**The formation energy and net spin moment per atom of crystals of space group Cm**

Using VASP and the PBE+U method, we computed the formation energy and net spin moment per atom for 10 crystals of space group Cm, and the table gathers them in one place.

```
crystal	formation energy (eV/atom)	net moment per atom (μB)
Li4Ti3Mn5O16	-2.55	0.679
HfCr4Sn5O15	-2.05	0.405
LiV2Bi3O8	-1.85	0.286
Ba2Tl2CoO6	-1.85	0.248
RbTi3CrO8	-3.13	0.231
Sr5CoSn3O12	-2.58	0.143
NaV5MoO15	-2.29	0.091
Mg3Cr8NiO16	-2.49	0.071
Co5RuO8	-1.35	0.058
CaMg2Fe2O5	-2.46	0.000
```

There is no evident pattern connecting the formation energy with the net spin moment per atom among these crystals. Compare Li4Ti3Mn5O16 and Sr5CoSn3O12. Their formation energy hardly differs, at -2.55 eV/atom and -2.58 eV/atom, while their net spin moment per atom is clearly apart, at 0.679 μB and 0.143 μB.